Films with (110) faces that contain iodine: band gap, ionisation energy and electron affinity

Calculated values of band gap, ionisation energy and electron affinity for 8 films with (110) faces that contain iodine follow. Method: HSE06@PBE, program: GPAW 26.7.0. Geometry relaxation was done separately, with PBEsol.

| crystal | crystal structure | film | band gap (eV) | ionisation energy (eV) | electron affinity (eV) |
|---|---|---|---|---|---|
| In2Tl3I5(110) | – | 15 Å, In at the surface | 1.428 | 5.34 | 3.91 |
| K2Tl3I5(110) | – | 15 Å, K at the surface | 2.399 | 5.34 | 2.94 |
| Na3Li2I5(110) | – | 11 Å, Li at the surface | 4.129 | 6.57 | 2.45 |
| Na3Li3I2Cl4(110) | P2/m | 6.9 Å | 5.022 | 6.81 | 1.79 |
| CsI(110) | rock salt | 8.1 Å | 4.195 | 5.66 | 1.47 |
| Rb3I2Br(110) | P4/mmm | 9.1 Å | 4.243 | 5.71 | 1.46 |
| Rb2IBr(110) | P4/mmm | 7.1 Å | 5.066 | 6.47 | 1.40 |
| Cs2RbI3(110) | I4/mmm | 3.8 Å | 4.718 | 6.05 | 1.33 |

Where the band gap is larger, the ionisation energy is usually higher too. Rb3I2Br(110) and Na3Li2I5(110) go against this: Rb3I2Br(110) has the larger band gap (4.243 eV against 4.129 eV), yet its ionisation energy is lower, 5.71 eV against 6.57 eV.